Calculated electron affinity and ionisation energy of films with (11-20) faces

Using VASP 6.6.1 with PBEsol, we computed electron affinity and ionisation energy for 9 films with (11-20) faces. The values follow.

```json
[
  {"crystal": "Al2Ga3P5(11-20)", "crystal structure": "R3m", "film": "7.7 Å", "electron affinity (eV)": 4.357, "ionisation energy (eV)": 5.5},
  {"crystal": "AgInTe2(11-20)", "crystal structure": "R3m", "film": "4.6 Å", "electron affinity (eV)": 3.870, "ionisation energy (eV)": 5.5},
  {"crystal": "BaSrI2F2(11-20)", "crystal structure": "R-3m", "film": "8.5 Å", "electron affinity (eV)": 2.386, "ionisation energy (eV)": 5.6},
  {"crystal": "AlGaSbAs(11-20)", "crystal structure": "P3m1", "film": "8.4 Å", "electron affinity (eV)": 3.939, "ionisation energy (eV)": 5.1},
  {"crystal": "Y2ScInN4(11-20)", "crystal structure": "R3m", "film": "5.0 Å", "electron affinity (eV)": 2.969, "ionisation energy (eV)": 3.6},
  {"crystal": "Al2SbAs(11-20)", "crystal structure": "R3m", "film": "10.5 Å", "electron affinity (eV)": 4.579, "ionisation energy (eV)": 5.0},
  {"crystal": "CdSiTeC(11-20)", "crystal structure": "P3m1", "film": "5.8 Å", "electron affinity (eV)": 4.517, "ionisation energy (eV)": 4.5},
  {"crystal": "YAl2InN4(11-20)", "crystal structure": "R3m", "film": "6.3 Å", "electron affinity (eV)": 3.766, "ionisation energy (eV)": 4.3},
  {"crystal": "Sc2AlInN4(11-20)", "crystal structure": "R-3m", "film": "4.7 Å", "electron affinity (eV)": 3.466, "ionisation energy (eV)": 3.9}
]
```

Sorting by the ionisation energy gives no clear trend in the electron affinity. The electron affinity spans from 2.386 eV for BaSrI2F2(11-20) to 4.579 eV for Al2SbAs(11-20).